Shear modulus, minimum optical phonon frequency and density of states near the Fermi level of crystals that contain tungsten

Below are PBEsol values of shear modulus, minimum optical phonon frequency and density of states near the Fermi level for 10 crystals that contain tungsten, obtained with the unnamed code.

```
crystal    structure  shear modulus (GPa)  min. optical phonon at Γ (cm⁻¹)  DOS within 0.2 eV of the Fermi level (states/eV per atom)
TiAgRuW         P4mm                   70                              120                                                      0.556
Zr2Ta2ReW       C2/m                   78                              112                                                      0.613
V2FeW        Heusler                  120                              233                                                      0.610
CuIrWMo         Pmm2                  121                              102                                                      0.662
NbW3          P4/mmm                  128                              151                                                      0.378
TaRuWC         P-6m2                  135                               48                                                      0.545
TaWMoP3           R3                  140                              151                                                      0.481
Zr2W3N5        P-6m2                  185                               75                                                      0.297
CrW3C2N2        Fmm2                  249                              162                                                      0.378
WMo3C4          Imm2                  268                              198                                                      0.194
```

Extremes of shear modulus: WMo3C4 at 268 GPa and TiAgRuW at 70 GPa. A higher density of states near the Fermi level tends to go with a lower shear modulus.

CuIrWMo and TiAgRuW run against this trend. The density of states near the Fermi level of CuIrWMo is higher (0.662 states/eV per atom against 0.556 states/eV per atom), but its shear modulus is higher (121 GPa against 70 GPa). A mean shear modulus of 217 GPa holds for the 3 crystals that contain carbon, compared with 120 GPa for the others.